Results for point defects in crystals that contain calcium: defect formation energy and maximum gap near the Fermi level

We calculated the defect formation energy and maximum gap near the Fermi level of 12 point defects in crystals that contain calcium with PBE, using GPAW 26.7.0, and collect the values below.

| crystal | crystal structure | defect | defect formation energy (eV) | max. gap near the Fermi level (eV) |
|---|---|---|---|---|
| CaWO4 | I4_1/a | Ca vacancy, cell of 23 atoms | 10.7 | 4.1 |
| SrCaC2O6 | Pmc2_1 | O vacancy (site 1 of 4), cell of 39 atoms | 4.7 | 3.1 |
| Ca4LiGaAs4 | Cm | Ca vacancy (6-fold site), cell of 29 atoms | 4.2 | 0.2 |
| CaMgH4 | P2_1/m | Ca vacancy, cell of 23 atoms | 3.3 | 2.3 |
| CaSO4 | F-43m | O vacancy, cell of 23 atoms | 3.0 | 4.2 |
| CaSc2CO2 | I4/mmm | Ca vacancy, cell of 29 atoms | 2.9 | 0.9 |
| CaMn2O4 | C2/c | Mn vacancy (site 1 of 2), cell of 27 atoms | 2.8 | 0.7 |
| CsCaF3 | cubic perovskite | O interstitial, cell of 36 atoms | 2.8 | 3.1 |
| Ca2Ge | I4/mmm | Ca vacancy, +1.5% biaxial strain in the (001) plane, cell of 23 atoms | 2.7 | 0.4 |
| CaMgAsBr | Pmm2 | Mg vacancy, cell of 31 atoms | 2.6 | 0.7 |
| Sr2CaO3 | P-3m1 | Ca-on-Sr antisite, −2.4% biaxial strain in the (0001) plane, cell of 24 atoms | -0.4 | 3.4 |
| Ca2ZrHfS6 | R3 | Ca interstitial, cell of 31 atoms | -1.7 | 1.5 |

In these data, the defect formation energy does not follow the maximum gap near the Fermi level in any clear way. The 6 crystals that contain oxygen have a mean maximum gap near the Fermi level of 2.7 eV, the others one of 1.4 eV. Defect energies are given for neutral defects, with atoms exchanged with the pure elements.